## Table of densities of states near the Fermi level for crystals of three elements

For 18 crystals of three elements I calculated the densities of states near the Fermi level with PBEsol, running the calculations in FLEUR. The results are in the table that follows. The crystal structures used here had already been relaxed with PBE. The mean atomic mass is given by the formula and does not depend on the calculations.

| crystal | mean atomic mass (u) | DOS within 0.2 eV of the Fermi level (states/eV per atom) |
|---|---|---|
| TiTaRu4 (F-43m) | 106 | 1.264 |
| CuAg5Sn2 (Pmm2) | 105 | 0.292 |
| Al2Cu3Ir3 (R-3m) | 103 | 0.667 |
| V2RuRe (Heusler) | 97 | 0.966 |
| NbWC (P3m1) | 96 | 0.364 |
| PdPtSi2 (Pmc2_1) | 89 | 0.254 |
| PdIrSi2 (Pmn2_1) | 89 | 0.188 |
| TiTaCo2 (Pmm2) | 87 | 0.979 |
| MgZnTe2 (R-3m) | 86 | 0.285 |
| TaVC (P3m1) | 81 | 0.391 |
| LiZnSn2 (P-3m1) | 77 | 0.353 |
| ZrHfC2 (P4/mmm) | 73 | 0.146 |
| Li2FeTe2 (P-4m2) | 65 | 1.005 |
| Al4CuPt (P4/mmm) | 61 | 0.367 |
| Al2FeRu (P4/mmm) | 53 | 0.941 |
| CoNiSi2 (Pmn2_1) | 43 | 0.349 |
| Co2Cu3O5 (R-3m) | 39 | 1.286 |
| Cr2CN (P-6m2) | 33 | 0.486 |

I find the highest density of states near the Fermi level for Co2Cu3O5, 1.286 states/eV per atom, and the lowest for ZrHfC2, 0.146 states/eV per atom. Knowing the density of states near the Fermi level of a crystal in this table tells me little about its mean atomic mass.